**Crystals of two elements compared by density of states near the Fermi level and density**

Take 11 crystals of two elements. Their density of states near the Fermi level and density, as listed below, were obtained from r2SCAN+D3(BJ) calculations in VASP 6.6.1. The mean atomic mass is the exception among the columns. It follows from the formula alone.

```
crystal              DOS within 0.2 eV of the Fermi level (states/eV per atom)  density (g/cm³)  mean atomic mass (u)
GeP (R3m)                                                                0.023             3.97                 51.80
SiC (rock salt)                                                          0.087             4.13                 20.05
GeC (Imm2)                                                               0.051             4.63                 42.32
Ge7C (Amm2)                                                              0.095             5.45                 65.05
LuS (zinc blende)                                                        0.433             6.69                103.52
Ag2O3 (Pn-3m)                                                            0.730             6.99                 52.75
AuCl (I4/mmm)                                                            0.299             9.12                116.21
ZnBi2 (P6/mmm)                                                           0.475             9.56                161.11
TlBi2 (P6/mmm)                                                           0.456            10.96                207.45
BaAu5 (P6/mmm)                                                           0.470            14.19                187.03
Au2Bi (cubic Laves)                                                      0.226            15.77                200.97
```

Now compare the density of states near the Fermi level with the density. Crystals whose density of states near the Fermi level is higher mostly have a higher density too. This is a tendency, not a strict rule. Compare Ag2O3 with Au2Bi. The density of states near the Fermi level is 0.730 states/eV per atom for Ag2O3 and 0.226 states/eV per atom for Au2Bi. The density is 6.99 g/cm³ for Ag2O3 and 15.77 g/cm³ for Au2Bi. So here the trend breaks, since the density of Ag2O3 is lower. Ag2O3 has the highest density of states near the Fermi level here, 0.730 states/eV per atom. GeP has the lowest, 0.023 states/eV per atom. Now split the table. 3 crystals contain germanium. Their mean density of states near the Fermi level is 0.056 states/eV per atom. The others average 0.397 states/eV per atom.